Below are calculated values of formation energy, density and effective hole mass for 10 crystals that contain chlorine. All calculations used PBEsol in VASP.

```
crystal	structure	formation energy (eV/atom)	density (g/cm³)	hole mass (mₑ)
Cu4ICl3	P-43m	-0.37	4.971	0.59
Cu4BrCl3	P-43m	-0.39	4.729	0.61
CsAg2IBrCl	Pmmn	-0.90	4.806	0.89
Li2AuCl3	P-3m1	-1.13	4.925	1.17
Cs3Mg3Br7Cl2	C2/m	-1.85	3.964	1.21
FeAsCl	Pmn2_1	-0.36	5.862	1.44
Rb2LiInCl6	R-3m	-1.68	3.209	1.48
Rb2TeBr3Cl3	R3m	-1.26	3.706	1.62
Rb2LiInCl6	P4/mmm	-1.62	3.097	1.68
Na3Ca2Cl7	I4/mmm	-2.00	1.928	2.68
```

The effective hole mass ranges from 0.59 mₑ for Cu4ICl3 to 2.68 mₑ for Na3Ca2Cl7. As a rule, the density is lower for the crystals whose effective hole mass is larger. FeAsCl departs from the tendency relative to Cu4BrCl3: a larger effective hole mass (1.44 mₑ against 0.61 mₑ) with a higher density (5.862 g/cm³ against 4.729 g/cm³).